The electron affinity, ionisation energy and band gap in this table belong to 10 films that contain oxygen and result from calculations with PBEsol+D3(BJ) in GPAW 26.7.0. Before these calculations, another method, r2SCAN, relaxed the structures.

```
crystal	crystal structure	film	electron affinity (eV)	ionisation energy (eV)	band gap (eV)
Cs2O(11-20)	R-3m	18.6 Å	1.38	2.2	0.85
MgZnO2(001)	I4_1/amd	10.6 Å	3.10	4.5	1.41
Na2Be2O3(001)	P2_1/c	12.3 Å	1.55	4.7	3.11
Li2SiO3(110)	Cmc2_1	4.7 Å	1.64	5.6	3.93
NaNO2(010)	Imm2	10.8 Å	4.33	6.3	1.93
Al2O3(100)	C2/m	11.5 Å	2.46	6.9	4.47
SnSiO4(100)	P-42_1m	6.8 Å	5.48	7.6	2.16
GeO2(101)	rutile	4.8 Å	4.71	8.1	3.42
NaIO4(001)	I4_1/a	11.7 Å	5.76	8.2	2.41
SiO2(0001)	P3_221	5.5 Å	4.63	8.3	3.64
```

In general, a higher ionisation energy goes with a larger electron affinity in this table. Compare Li2SiO3(110) and MgZnO2(001): the ionisation energy is 5.6 eV for Li2SiO3(110) and 4.5 eV for MgZnO2(001), while the electron affinity is 1.64 eV and 3.10 eV. So Li2SiO3(110) has the higher ionisation energy but a smaller electron affinity. You find a further exception in SiO2(0001) and SnSiO4(100). Although SiO2(0001) has the higher ionisation energy, 8.3 eV compared with 7.6 eV for SnSiO4(100), its electron affinity of 4.63 eV is smaller than the 5.48 eV of SnSiO4(100). Of all entries, SiO2(0001) shows the highest ionisation energy (8.3 eV) and Cs2O(11-20) the lowest (2.2 eV).